**Lattice parameter a and density of crystals of space group R3m that contain tellurium**

I ran AM05 calculations in VASP for 7 crystals of space group R3m that contain tellurium. The table gives their lattice parameter a and density.

```
crystal,a (Å),density (g/cm³)
Al4CdAs4Te,4.10,4.320
GeTe,4.16,6.308
CdPbTeSe,4.30,7.839
LiAlTe2,4.35,4.014
LiGaTe2,4.36,4.629
LiInTe2,4.53,4.768
Hg4Te3Se,4.57,7.813
```

The lattice parameter a of Hg4Te3Se is the largest here, 4.57 Å. The lattice parameter a of Al4CdAs4Te is the smallest, 4.10 Å. I see no clear relation between density and lattice parameter a in this table. In the series LiAlTe2 4.35 Å, LiGaTe2 4.36 Å, LiInTe2 4.53 Å, one element moves down its group. Each step raises the lattice parameter a.